# Values of band gap, electron affinity, mean nearest-neighbour distance and surface energy in films with (11-20) faces

Calculated band gap, electron affinity, mean nearest-neighbour distance and surface energy (method PBEsol, code GPAW) are tabulated for 7 films with (11-20) faces.

| crystal | crystal structure | film | band gap (eV) | electron affinity (eV) | mean nearest-neighbour distance (Å) | surface energy (J/m²) |
|---|---|---|---|---|---|---|
| BaMgC2O6(11-20) | R-3m | 10.1 Å | 3.836 | 2.73 | 1.498 | 0.8 |
| BeGeAsP(11-20) | R3m | 3.8 Å | 1.113 | 4.45 | 2.189 | 0.7 |
| MgZnPI(11-20) | P3m1 | 8.5 Å | 1.577 | 4.01 | 2.405 | 0.3 |
| Al2InAs3(11-20) | P3m1 | 6.2 Å | 0.324 | 4.93 | 2.477 | 0.7 |
| GaInAs2(11-20) | P3m1 | 6.2 Å | 0.826 | 4.44 | 2.496 | 0.5 |
| CsLiS(11-20) | P6_3/mmc | 8.5 Å | 2.131 | 1.56 | 2.621 | 0.3 |
| GeSn2Te2S(11-20) | P3m1 | 4.2 Å | 0.988 | 3.81 | 2.680 | 0.2 |

Where the electron affinity is larger, the band gap is usually smaller. BaMgC2O6(11-20) and CsLiS(11-20) do not follow this: BaMgC2O6(11-20) has the larger electron affinity (2.73 eV against 1.56 eV), but its band gap is larger (3.836 eV against 2.131 eV).